# Results for crystals of the Cu3Au type: lattice parameter a, formation energy and density

The following table summarises lattice parameter a, formation energy and density for 7 crystals of the Cu3Au type. The values were computed in UPET at the PET-OMAD-S level. The column of mean atomic mass is derived from the chemical formula alone.

| crystal | a (Å) | mean atomic mass (u) | formation energy (eV/atom) | density (g/cm³) |
|---|---|---|---|---|
| Ca3Li | 5.26 | 31.8 | 0.0548 | 1.451 |
| AlCu3 | 3.63 | 54.4 | -0.1889 | 7.556 |
| Al3Pb | 4.34 | 72.0 | 0.2780 | 5.851 |
| Ca3Pb | 5.00 | 81.9 | -0.4170 | 4.362 |
| V3Pt | 3.78 | 87.0 | -0.2436 | 10.675 |
| MgIn3 | 4.57 | 92.2 | -0.0640 | 6.421 |
| Ag3Bi | 4.28 | 133.1 | 0.0643 | 11.282 |

Crystals with a higher density tend to have a smaller lattice parameter a, though not without exceptions. The tendency does not hold for Ag3Bi compared with AlCu3. With density values of 11.282 g/cm³ and 7.556 g/cm³, their lattice parameters a are 4.28 Å and 3.63 Å, so the lattice parameter a of Ag3Bi is larger. Values of the lattice parameter a range from 3.63 Å for AlCu3 to 5.26 Å for Ca3Li.